Each row holds one of 14 crystals of four elements. The columns give the minimum direct gap and formation energy, calculated with PBEsol in VASP.

| crystal | structure | minimum direct gap (eV) | formation energy (eV/atom) |
|---|---|---|---|
| BaGa2Si2O8 | P-3 | 4.303 | −2.623 |
| BaHfAl2O6 | P4/mmm | 2.462 | −2.980 |
| PbSbAsO6 | P312 | 2.395 | −1.438 |
| Li2NbVO6 | Amm2 | 2.247 | −2.421 |
| CaSn2PbO6 | P4mm | 2.135 | −1.847 |
| BaSr2Ti3O9 | Cmmm | 1.993 | −3.259 |
| SrAlGaSe4 | P4/nbm | 1.986 | −1.144 |
| Ge2SnCO8 | Cmm2 | 0.925 | −1.220 |
| AlGa2BP4 | R3m | 0.858 | −0.269 |
| GaB2SbN2 | Cm | 0.435 | −0.432 |
| Li2ZrPbSe4 | Pmm2 | 0.387 | −1.047 |
| K2Li2AsBr | R3m | 0.329 | −0.740 |
| Al2Ga2InSb5 | Imm2 | 0.292 | −0.095 |
| AlGa4P4N | R3m | 0.169 | −0.392 |

- The largest minimum direct gap in the table belongs to BaGa2Si2O8, at 4.303 eV. The smallest belongs to AlGa4P4N, at 0.169 eV.
- Crystals with a higher formation energy mostly have a smaller minimum direct gap. This is a tendency, and exceptions occur.
- PbSbAsO6 and BaSr2Ti3O9 form an exception. The formation energy of PbSbAsO6 is −1.438 eV/atom, against −3.259 eV/atom for BaSr2Ti3O9. The minimum direct gap of PbSbAsO6 is 2.395 eV, which is larger than the 1.993 eV of BaSr2Ti3O9.
- A mean minimum direct gap of 2.919 eV holds for the 3 crystals that contain barium. The remaining crystals give a mean of 1.105 eV.